### Crystals of four elements: calculated density and volume per atom

The table below lists the density and volume per atom of 10 crystals of four elements, calculated at the SevenNet-0 level with SevenNet 0.13.0.

| crystal | structure | density (g/cm³) | volume per atom (Å³) |
|---|---|---|---|
| HfTiCrN3 | P3m1 | 8.616 | 10.3 |
| Fe3Co3Pb2C2 | Pmmm | 10.783 | 12.1 |
| Y2ScInN4 | Pmmm | 5.963 | 13.7 |
| HfVCoSi2 | I-4m2 | 7.954 | 14.4 |
| Sr2ScBiO6 | Imm2 | 5.963 | 14.6 |
| ScSn2BiO6 | Imm2 | 6.239 | 15.6 |
| Al3GaSbAs3 | Ima2 | 4.120 | 25.0 |
| MgZnSn2As4 | I-42m | 4.735 | 27.5 |
| HgSnTeSe | Ima2 | 7.284 | 30.0 |
| In4CdSb4S | R3m | 5.236 | 34.6 |

In general, a larger volume per atom goes along with a lower density in this set. Not all pairs follow the trend. For HgSnTeSe, the volume per atom is larger than for Y2ScInN4 (30.0 Å³ against 13.7 Å³), while the density of HgSnTeSe (7.284 g/cm³) is higher than that of Y2ScInN4 (5.963 g/cm³). That HgSnTeSe is denser than Y2ScInN4 even though its atoms occupy more room is explained by the mean atomic mass, which is 131.5 u for HgSnTeSe against 49.2 u for Y2ScInN4. Among the crystals in the table, Fe3Co3Pb2C2 has the highest density (10.783 g/cm³), whereas Al3GaSbAs3 has the lowest (4.120 g/cm³).